**Data on crystals of three elements: effective hole mass and volume per atom**

This table collects the calculated effective hole mass and volume per atom of 6 crystals of three elements. All values come from PBEsol calculations carried out in the unnamed code.

```
crystal	structure	hole mass (mₑ)	volume per atom (Å³)
TiSiO4	P2_1/c	1.69	9.0
Ba3Ga2O6	I4/mmm	1.15	15.2
ZrSi7C8	Pm	1.07	11.0
Y3AlN4	Pm	0.68	15.4
AlInS3	R32	0.65	19.5
Al3In5P8	R3m	0.25	23.5
```

There is a general tendency for a larger volume per atom to be accompanied by a smaller effective hole mass. Ba3Ga2O6 is an exception: its volume per atom is larger than that of ZrSi7C8 (15.2 Å³ against 11.0 Å³), yet its effective hole mass is larger (1.15 mₑ against 1.07 mₑ).